Table of minimum direct gap and electronic permittivity for crystals of space group Cmcm

The following 12 crystals of space group Cmcm are shown with minimum direct gap and electronic permittivity. The calculations used PBEsol and were run in the unnamed plane-wave code.

```
crystal   minimum direct gap (eV)  electronic relative permittivity
ThCuAgS3                     1.72                              9.04
ThNaCuS3                     1.87                              6.38
BaCaSO                       2.04                              4.77
SrZnO2                       2.12                              4.30
KAuS                         2.14                              4.83
BaZnSO                       2.38                              5.37
BaMgSO                       2.50                              4.60
MgGeO3                       2.79                              4.02
SrO2                         2.95                              2.86
MgSiO3                       4.95                              3.43
RbBF4                        7.64                              1.73
NaBF4                        8.19                              1.78
```

- Of these crystals, NaBF4 has the largest minimum direct gap, at 8.19 eV. ThCuAgS3 has the smallest minimum direct gap, at 1.72 eV.
- Crystals with a larger minimum direct gap mostly have a lower electronic permittivity.
- An exception is BaZnSO. It has a larger minimum direct gap than BaCaSO (2.38 eV and 2.04 eV), yet a higher electronic permittivity (5.37 and 4.77).
- The mean minimum direct gap is 2.11 eV for the 6 crystals that contain sulfur and 4.77 eV for the rest.